# Effective hole mass and band gap in crystals that contain tin from calculations

For 6 crystals that contain tin, the effective hole mass and band gap were calculated with PBE. The calculations were done in CP2K. The table shows the results. The atomic positions and cells were relaxed with rVV10 beforehand. The mean atomic mass is not a calculated result. It follows directly from the chemical formula.

| crystal | hole mass (mₑ) | band gap (eV) | mean atomic mass (u) |
|---|---|---|---|
| Ge4SnTe4S (R3m) | 0.2 | 0.461 | 95 |
| BaSnO2 (Cmc2_1) | 0.6 | 1.312 | 72 |
| HfGe3Sn2O9 (P4mm) | 1.7 | 1.466 | 52 |
| TaSn2BiO6 (Pmm2) | 1.4 | 1.519 | 72 |
| GeSnBi2Sb2S8 (R3m) | 0.7 | 0.573 | 79 |
| Ge6Sn2TeSe6S (Cm) | 0.4 | 0.743 | 82 |

TaSn2BiO6 has a band gap of 1.519 eV. This is the largest band gap in the table. Ge4SnTe4S has the smallest band gap, at 0.461 eV. In most cases, a higher mean atomic mass goes with a smaller band gap. Comparing TaSn2BiO6 and HfGe3Sn2O9 shows an exception. The mean atomic mass is higher for TaSn2BiO6 (72 u) than for HfGe3Sn2O9 (52 u). The band gap, however, is larger for TaSn2BiO6 (1.519 eV) than for HfGe3Sn2O9 (1.466 eV). Of the crystals in the table, 3 contain sulfur. Their mean band gap is 0.592 eV. The mean band gap of all others is 1.432 eV.